For 9 point defects in crystals that contain indium, the maximum shift of a host atom and defect formation energy were calculated with SevenNet-0. The calculations were run in SevenNet 0.13.0, and the results are collected in the table.

```
crystal,crystal structure,defect,max. shift of a host atom (Å),defect formation energy (eV)
In2TeC,R3m,"In-on-Te antisite, −1% biaxial strain in the (0001) plane, cell of 28 atoms",0.36,0.76
GaInO3,P6_3/mmc,"In-on-Ga antisite, cell of 30 atoms",0.16,1.06
InAs,zinc blende,"In vacancy, cell of 31 atoms",0.32,1.26
AlGa2In2P5,R3m,"P vacancy (site 4 of 5), cell of 29 atoms",0.39,1.37
Al2InP3,P3m1,"Al-on-P antisite (next to 1 Al and 3 In), cell of 24 atoms",0.32,2.09
ScGaInN3,P3m1,"Ga interstitial, cell of 25 atoms",0.20,3.40
Al2In3P5,R3m,"Al vacancy (site 1 of 2), cell of 29 atoms",0.54,3.60
Al2GaInO6,R3,"In-on-Al antisite (site 1 of 2), cell of 40 atoms",0.23,4.27
GaInCu2O4,P-3m1,"In vacancy, cell of 31 atoms",0.24,5.03
```

No clear relation between maximum shift of a host atom and defect formation energy is seen in this table. All defects are taken as neutral. Their energies are given for atoms exchanged with the pure elements.